Results for point defects in crystals that contain nickel: maximum atomic spin moment and density of states near the Fermi level

Listed below are 10 point defects in crystals that contain nickel with their maximum atomic spin moment and density of states near the Fermi level. All values were calculated with r2SCAN, using VASP. Before these calculations, each structure was relaxed using PBE.

| crystal | crystal structure | defect | max. spin moment of an atom (μB) | DOS within 0.4 eV of the Fermi level (states/eV per atom) |
|---|---|---|---|---|
| MnNi | CsCl type | Mn vacancy, cell of 31 atoms | 3.834 | 0.34 |
| In2Ni3S2 | R-3m | Ni-on-In antisite (6-fold site), cell of 28 atoms | 1.271 | 0.49 |
| Ni4CuAgSn2 | R-3m | 25% Co, +1.6% biaxial strain in the (0001) plane | 1.693 | 0.50 |
| MnInNi2 | Heusler | Ni vacancy, cell of 31 atoms | 3.977 | 0.51 |
| ScNi2Si2 | I4/mmm | 25% Co | 1.004 | 0.52 |
| Fe3Co2Ni | Cmmm | Co vacancy, cell of 23 atoms | 3.095 | 0.66 |
| Fe3CoNi2 | P4/mmm | 16.7% Ru, +1% biaxial strain in the (001) plane | 3.050 | 0.79 |
| NiPd | R-3m | 25% Cd | 0.979 | 0.88 |
| Ni2Pd | I4/mmm | Zn-doped, cell of 27 atoms | 0.838 | 1.04 |
| Ni3Pt | Cu3Au type | C interstitial, cell of 33 atoms | 0.870 | 1.14 |

The Ni vacancy in MnInNi2 has the largest maximum atomic spin moment in the table, at 3.977 μB, and Zn-doped Ni2Pd the smallest, at 0.838 μB. A higher density of states near the Fermi level tends to go with a smaller maximum atomic spin moment, though not in every case. The Co vacancy in Fe3Co2Ni and the Ni-on-In antisite in In2Ni3S2 are an exception. The density of states near the Fermi level of the Co vacancy in Fe3Co2Ni, 0.66 states/eV per atom, exceeds that of the Ni-on-In antisite in In2Ni3S2, 0.49 states/eV per atom, yet the maximum atomic spin moment of the Co vacancy in Fe3Co2Ni is larger: 3.095 μB against 1.271 μB.